# Crystals that contain arsenic and their effective hole mass, effective electron mass and minimum direct gap

The table lists the effective hole mass, effective electron mass and minimum direct gap of 7 crystals that contain arsenic, calculated with WC in GPAW 26.7.0. Before these calculations, the structures were relaxed with PBEsol, which is a different method. The calculations do not provide the mean atomic mass. It is obtained from the formula of each crystal.

| crystal | hole mass (mₑ) | mean atomic mass (u) | electron mass (mₑ) | minimum direct gap (eV) |
|---|---|---|---|---|
| In5AsP4 (I-4) | 0.07 | 77.29 | 0.028 | 0.3 |
| AlGaInAs3 (Imm2) | 0.08 | 72.72 | 0.035 | 0.4 |
| Al2GaSb2As (Cm) | 0.14 | 73.69 | 0.181 | 0.9 |
| Al2InAsP2 (P3m1) | 0.22 | 50.94 | 0.338 | 1.0 |
| Sr4As2O (I4/mmm) | 0.35 | 73.76 | 0.250 | 1.2 |
| Si2As2O (Cmc2_1) | 0.60 | 44.40 | 0.379 | 1.2 |
| VPb2AsO6 (Amm2) | 0.58 | 63.63 | 2.093 | 1.4 |

There is a tendency for the effective electron mass to be larger where the minimum direct gap is larger. A departure from this pattern appears for Sr4As2O and Al2InAsP2. The minimum direct gap is larger for Sr4As2O (1.2 eV) than for Al2InAsP2 (1.0 eV), yet the effective electron mass is smaller for Sr4As2O (0.250 mₑ) than for Al2InAsP2 (0.338 mₑ). Of all crystals listed, VPb2AsO6 has the largest minimum direct gap (1.4 eV), while In5AsP4 has the smallest minimum direct gap (0.3 eV). The calculations say nothing about whether each of these crystals can be made. Several exist only on paper.